## Density of states near the Fermi level, surface energy and net spin moment per atom of films that contain manganese from calculation

We calculated the density of states near the Fermi level, surface energy and net spin moment per atom of 18 films that contain manganese with PBEsol, using VASP, and collect the results in the table below.

| crystal | crystal structure | film | DOS within 0.2 eV of the Fermi level (states/eV per atom) | surface energy (J/m²) | net moment per atom (μB) |
|---|---|---|---|---|---|
| MnCoSn2(110) | Heusler | 8.9 Å | 0.7 | 0.45 | 1.014 |
| CsMnP(100) | P4/nmm | 3.8 Å | 0.7 | 0.65 | 0.924 |
| CaMnBi2(100) | P4/nmm | 6.8 Å | 0.7 | 0.66 | 0.606 |
| MnCu2Sn(001) | Cmcm | 8.6 Å | 0.5 | 1.18 | 0.934 |
| SrMn2P2(11-20) | P-3m1 | 7.5 Å | 0.7 | 1.19 | 0.851 |
| MnAlCdCu(110) | P4mm | 6.0 Å | 0.7 | 1.48 | 0.812 |
| Mn2CdSi(110) | P4/mmm | 5.8 Å | 0.9 | 1.55 | 1.350 |
| MnGaFeAs(001) | P2_1 | 14.1 Å | 0.8 | 1.60 | 0.941 |
| MnPdGe(10-10) | P-62m | 10.2 Å | 0.5 | 1.61 | 1.184 |
| MnFeGe4(100) | I422 | 8.8 Å | 0.7 | 1.71 | 0.474 |
| MnFeNiPd(110) | P4mm | 5.7 Å | 0.8 | 2.04 | 1.981 |
| NbMn(010) | Cmmm | 13.4 Å | 1.1 | 2.21 | 0.355 |
| Mn2AsP(010) | Pmc2_1 | 17.7 Å | 0.6 | 2.22 | 0.840 |
| MnFe2Ni9(0001) | P-3m1 | 12.1 Å | 0.9 | 2.41 | 1.206 |
| Mn2FeNi(110) | P4/mmm | 4.0 Å | 0.9 | 2.53 | 2.725 |
| MnCo(110) | CsCl type | 9.9 Å | 1.2 | 2.77 | 1.978 |
| MnMo(010) | Cmmm | 12.7 Å | 1.1 | 2.88 | 0.680 |
| Mn2Fe2Co(110) | C2/m | 11.1 Å | 1.4 | 3.12 | 1.769 |

The highest surface energy in the table belongs to Mn2Fe2Co(110) (3.12 J/m²) and the lowest surface energy to MnCoSn2(110) (0.45 J/m²). The density of states near the Fermi level and the surface energy are positively correlated: where the density of states near the Fermi level is higher, the surface energy is usually higher too. Comparing Mn2CdSi(110) and Mn2AsP(010) shows a deviation from this behaviour, since Mn2CdSi(110) combines a higher density of states near the Fermi level (0.9 states/eV per atom against 0.6 states/eV per atom) with a surface energy that is lower (1.55 J/m² against 2.22 J/m²). A similar inversion also appears for MnCoSn2(110) relative to MnPdGe(10-10): its density of states near the Fermi level is higher (0.7 states/eV per atom against 0.5 states/eV per atom), while its surface energy of 0.45 J/m² is lower than the value of 1.61 J/m² obtained for MnPdGe(10-10).